Exercise: maximum zone-centre phonon frequency without LO shift, bulk modulus, minimum optical phonon frequency and shear modulus for a set of crystals of space group Cmm2

The values in the table were not taken from experiment but calculated with PET-OMat-S in UPET 0.3.1: they gave the maximum zone-centre phonon frequency without LO shift, bulk modulus, minimum optical phonon frequency and shear modulus of 12 crystals of space group Cmm2.

| crystal | max. phonon at Γ, no LO shift (cm⁻¹) | bulk modulus (GPa) | min. optical phonon at Γ (cm⁻¹) | shear modulus (GPa) |
|---|---|---|---|---|
| TaNbAgMo3 | 228.05 | 188 | 19 | 36.83 |
| Nb2WMo3 | 244.37 | 226 | 62 | 82.42 |
| Cr5W3 | 301.94 | 239 | 54 | 124.46 |
| TaNbAlMo3 | 338.00 | 196 | 43 | 59.87 |
| Li3NbTe2S2 | 404.49 | 23 | 45 | 7.32 |
| TaWMo2Si8 | 408.34 | 199 | 117 | 152.40 |
| Ca2MgZnI2N2 | 544.37 | 37 | 52 | 12.22 |
| Fe7NiB4 | 545.88 | 231 | 94 | 119.58 |
| Nb2RuWO8 | 703.88 | 210 | 114 | 87.53 |
| Nb2IrWO8 | 719.82 | 218 | 109 | 82.09 |
| HfSiGe2O8 | 832.76 | 216 | 82 | 123.83 |
| WSiGe2O8 | 849.25 | 228 | 153 | 125.08 |

When the crystals were compared by shear modulus and by minimum optical phonon frequency, a higher shear modulus was mostly matched by a higher minimum optical phonon frequency. For Cr5W3 compared with Nb2IrWO8, the tendency was reversed. The shear modulus was 124.46 GPa against 82.09 GPa, while the minimum optical phonon frequency was 54 cm⁻¹ against 109 cm⁻¹, so Cr5W3 had the higher shear modulus and still the lower minimum optical phonon frequency. The comparison of TaNbAgMo3 and Li3NbTe2S2 gave a further exception. For TaNbAgMo3 the shear modulus came out higher, at 36.83 GPa against 7.32 GPa, and the minimum optical phonon frequency came out lower, at 19 cm⁻¹ against 45 cm⁻¹. With a shear modulus of 123.83 GPa, HfSiGe2O8 was close to WSiGe2O8 at 125.08 GPa. Their minimum optical phonon frequencies, however, were clearly apart, at 82 cm⁻¹ and 153 cm⁻¹. For the 4 entries that contain oxygen, the mean minimum optical phonon frequency came to 114 cm⁻¹, whereas the other entries gave 61 cm⁻¹.